Calculated refractive index and Poisson's ratio for crystals of two elements

The table below lists the refractive index and Poisson's ratio of 15 crystals of two elements, all calculated with r2SCAN in the unnamed plane-wave code.

| crystal | structure | long-wavelength refractive index | Poisson's ratio |
|---|---|---|---|
| WN2 | P-6m2 | 3.6 | 0.24 |
| Hf3N4 | I-43d | 3.2 | 0.40 |
| MgTe | rock salt | 2.7 | 0.22 |
| AlP | wurtzite | 2.7 | 0.27 |
| ZnSe | R3m | 2.5 | 0.30 |
| ZrO2 | P4_2/nmc | 2.3 | 0.33 |
| HfO2 | rutile | 2.1 | 0.29 |
| AlN | zinc blende | 2.1 | 0.24 |
| SnO2 | rutile | 2.0 | 0.30 |
| AgBr | zinc blende | 2.0 | 0.46 |
| SrO2 | I4/mmm | 1.8 | 0.26 |
| MgO | rock salt | 1.7 | 0.18 |
| TiO2 | Fd-3m | 1.7 | 0.41 |
| MgO | wurtzite | 1.7 | 0.33 |
| SiO2 | I-42d | 1.5 | 0.06 |

The refractive index ranges from 1.5 for SiO2 up to 3.6 for WN2. Comparing the refractive index with the Poisson's ratio across the table, there is no clear pattern. Averaged over the 3 crystals that contain nitrogen, the refractive index is 3.0, compared with 2.1 for the others.